# Table of elastic constant C13 and minimum optical phonon frequency for crystals that contain nitrogen

This table collects calculated elastic constant C13 and minimum optical phonon frequency for 13 crystals that contain nitrogen. The method throughout is GFN1-xTB, and the program is tblite.

<table>
<tr><th>crystal</th><th>structure</th><th>C13 (GPa)</th><th>min. optical phonon at Γ (cm⁻¹)</th></tr>
<tr><td>Ga3InAsN3</td><td>P3m1</td><td>53</td><td>43.60</td></tr>
<tr><td>In6As3P2N</td><td>P31m</td><td>40</td><td>29.75</td></tr>
<tr><td>ZrTi4N5</td><td>R-3m</td><td>147</td><td>98.08</td></tr>
<tr><td>Ga2InSbN4</td><td>P-42m</td><td>88</td><td>70.47</td></tr>
<tr><td>AlGa7As6N2</td><td>R3</td><td>34</td><td>62.02</td></tr>
<tr><td>B4As2PN</td><td>P-42m</td><td>107</td><td>207.01</td></tr>
<tr><td>HfTi5CN5</td><td>P3m1</td><td>144</td><td>73.04</td></tr>
<tr><td>Al5P4N</td><td>R3m</td><td>39</td><td>63.52</td></tr>
<tr><td>Ga6As5N</td><td>P3m1</td><td>32</td><td>30.53</td></tr>
<tr><td>Al4As2PN</td><td>I-4</td><td>59</td><td>83.31</td></tr>
<tr><td>In4As2PN</td><td>P-42m</td><td>50</td><td>19.81</td></tr>
<tr><td>HfTi4N5</td><td>R-3m</td><td>146</td><td>81.40</td></tr>
<tr><td>B6PN5</td><td>R3</td><td>82</td><td>364.88</td></tr>
</table>

The elastic constant C13 ranges from 32 GPa for Ga6As5N to 147 GPa for ZrTi4N5. The elastic constant C13 and the minimum optical phonon frequency tend to go together here. Where the elastic constant C13 is higher, the minimum optical phonon frequency is mostly higher as well.

HfTi4N5 and B6PN5 show an exception. The elastic constant C13 is higher for HfTi4N5 (146 GPa, against 82 GPa for B6PN5), yet the minimum optical phonon frequency of HfTi4N5 is lower: 81.40 cm⁻¹ against 364.88 cm⁻¹. In4As2PN and AlGa7As6N2 likewise go against the tendency. Of the two, In4As2PN has the higher elastic constant C13 (50 GPa, compared with 34 GPa for AlGa7As6N2), and still its minimum optical phonon frequency of 19.81 cm⁻¹ is lower than the 62.02 cm⁻¹ of AlGa7As6N2.